### Crystals that contain vanadium: maximum zone-centre phonon frequency without LO shift, elastic constant C33 and Young's modulus

UPET calculations at the PET-OMat-S level were carried out for 13 crystals that contain vanadium, and the resulting maximum zone-centre phonon frequency without LO shift, elastic constant C33 and Young's modulus are tabulated below. Calculations of this kind do not show whether all of these crystals can be made. Some of them exist only on paper.

\begin{tabular}{lrrrr}
\hline
crystal & structure & max. phonon at Γ, no LO shift (cm⁻¹) & C33 (GPa) & Young's modulus (GPa) \\
\hline
TaVC2 & P4/mmm & 674.06 & 630.5 & 471 \\
Ta2VC3 & I4/mmm & 747.76 & 554.4 & 464 \\
VMoC & P3m1 & 651.91 & 386.9 & 298 \\
Hf6VSiC4 & P-6m2 & 652.24 & 277.0 & 257 \\
VMo2N3 & P-6 & 647.22 & 583.2 & 247 \\
V2AlFe3 & P4/mmm & 374.76 & 300.4 & 237 \\
VMnC & I-4m2 & 755.48 & 155.9 & 198 \\
VPt8 & I4/mmm & 181.75 & 300.6 & 195 \\
VMnN & I4\_1md & 643.78 & 129.8 & 187 \\
Ta4V6SiSn & P-3m1 & 406.63 & 292.8 & 187 \\
VMnSbAs & P3m1 & 239.12 & 132.1 & 95 \\
VCrCd2Pt2 & R3m & 190.56 & 143.4 & 36 \\
HfV & WC type & 227.16 & 182.5 & 23 \\
\hline
\end{tabular}

The elastic constant C33 is mostly higher where the Young's modulus is higher. This tendency is not followed by VMnN and HfV. Although VMnN has the higher Young's modulus (187 GPa against 23 GPa), its elastic constant C33 is lower (129.8 GPa against 182.5 GPa). The mean elastic constant C33 amounts to 492.6 GPa among the 3 crystals that contain tantalum and to 259.2 GPa among the rest. The elastic constant C33 ranges from 129.8 GPa for VMnN to 630.5 GPa for TaVC2.